Calculated defect formation energy and density of states near the Fermi level of point defects in crystals that contain selenium

This table holds calculated defect formation energy and density of states near the Fermi level for 8 point defects in crystals that contain selenium. The method is PBE+D3(BJ), the program VASP 6.6.1.

| crystal | crystal structure | defect | defect formation energy (eV) | DOS within 0.4 eV of the Fermi level (states/eV per atom) |
|---|---|---|---|---|
| HfSeS | P-6m2 | S interstitial, cell of 25 atoms | -0.01 | 0.2 |
| W2Mo2Te7Se | Pm | Mo vacancy (next to 6 Te and 2 W), cell of 23 atoms | 2.28 | 0.5 |
| Zr2TeSeS2 | P3m1 | S-on-Te antisite, cell of 24 atoms | -1.16 | 0.4 |
| NbMoSe4 | P-6m2 | Se vacancy (next to 3 Nb), cell of 23 atoms | 2.59 | 0.3 |
| TaSnSe4 | P-3m1 | F interstitial, cell of 25 atoms | -1.58 | 0.3 |
| AuSe | C2/m | Se-on-Au antisite (4-fold site), cell of 36 atoms | 0.45 | 0.2 |
| Hf2TeSe2S | P3m1 | Hf interstitial, +1.2% biaxial strain in the (0001) plane, cell of 25 atoms | -1.14 | 0.3 |
| Zr2Te3Se | P3m1 | Se vacancy, cell of 23 atoms | 3.75 | 0.4 |

Across this table, density of states near the Fermi level and defect formation energy are not clearly related.

All defects are neutral. Their energies assume that atoms are exchanged with the pure elements.